This table gives the density, band gap and mean nearest-neighbour distance of 7 crystals of space group P2_1/c as calculated with r2SCAN+D3(BJ) in the unnamed code. Mean atomic masses were worked out from the formulas and do not depend on the method of calculation.

| crystal | density (g/cm³) | band gap (eV) | mean atomic mass (u) | mean nearest-neighbour distance (Å) |
|---|---|---|---|---|
| ZnH6C2 | 1.9 | 4.712 | 10.6 | 1.1850 |
| C5F4 | 2.1 | 3.252 | 15.1 | 1.3392 |
| H4C5 | 1.3 | 3.213 | 7.1 | 1.1199 |
| H3C4S | 1.5 | 2.683 | 10.4 | 1.1970 |
| H3C5 | 1.4 | 2.631 | 7.9 | 1.1610 |
| C5Cl4 | 2.1 | 2.319 | 22.4 | 1.5358 |
| C5Br4 | 3.3 | 2.080 | 42.2 | 1.6106 |

No crystal here exceeds C5Br4 in mean nearest-neighbour distance, which reaches 1.6106 Å, and none falls below H4C5, which comes to 1.1199 Å. As a rule, where the mean atomic mass is higher, the mean nearest-neighbour distance is larger too. The mean atomic mass of ZnH6C2 is higher than that of H3C4S, 10.6 u compared with 10.4 u, and still its mean nearest-neighbour distance is smaller: 1.1850 Å for ZnH6C2, 1.1970 Å for H3C4S. Moving one element down its group gives the series C5F4 1.3392 Å, C5Cl4 1.5358 Å, C5Br4 1.6106 Å, and the mean nearest-neighbour distance rises throughout.